Screening results: maximum shift of a host atom, outward shift of the neighbours and defect formation energy for silver vacancies

The table below lists the maximum shift of a host atom, outward shift of the neighbours and defect formation energy of 13 silver vacancies, all calculated with r2SCAN in the unnamed code.

```
crystal	crystal structure	defect	max. shift of a host atom (Å)	mean outward shift of neighbours (Å)	defect formation energy (eV)
Ag	fcc	Ag vacancy, cell of 26 atoms	0.034	-0.034	0.9
AgAu3	R-3m	Ag vacancy, cell of 31 atoms	0.046	-0.019	0.6
Ag3Au	I4/mmm	Ag vacancy (site 1 of 2), cell of 31 atoms	0.056	-0.041	0.8
ZrAg	P4/nmm	Ag vacancy, cell of 31 atoms	0.069	-0.027	1.0
ScZrAgS4	Imma	Ag vacancy, cell of 27 atoms	0.091	-0.038	1.3
AgReO4	I4_1/a	Ag vacancy, cell of 47 atoms	0.130	0.067	1.9
Cu2AgSn	P2_1/m	Ag vacancy, cell of 31 atoms	0.188	-0.050	0.3
BaGa6Ag	P4/mmm	Ag vacancy, cell of 31 atoms	0.216	-0.212	0.6
CdAg2GeTe4	I-4	Ag vacancy (site 1 of 2), cell of 31 atoms	0.277	-0.249	0.7
Ag2GeO3	Pmmn	Ag vacancy, cell of 23 atoms	0.283	0.116	1.3
Ag2ReTcO8	I-4	Ag vacancy (site 1 of 2), cell of 23 atoms	0.289	0.100	1.9
AgHgAsS3	Cc	Ag vacancy, cell of 35 atoms	0.577	0.127	1.1
Ag10SbPS8	Cm	Ag vacancy (site 3 of 6), cell of 39 atoms	1.046	-0.064	0.5
```

The outward shift of the neighbours spans from -0.249 Å for the Ag vacancy in CdAg2GeTe4 up to 0.127 Å for the Ag vacancy in AgHgAsS3. Crystals with a higher defect formation energy mostly have a larger outward shift of the neighbours as well, though the trend is not strict. An exception to this trend shows up with the Ag vacancy in ScZrAgS4 and the Ag vacancy in AgAu3. Although the Ag vacancy in ScZrAgS4 has the higher defect formation energy of the two (1.3 eV against 0.6 eV), its outward shift of the neighbours is smaller, at -0.038 Å against -0.019 Å. For the 3 entries that contain oxygen, the mean outward shift of the neighbours comes to 0.094 Å, while the remaining crystals average -0.061 Å. The defects are neutral, and their energies refer to atoms exchanged with the pure elements.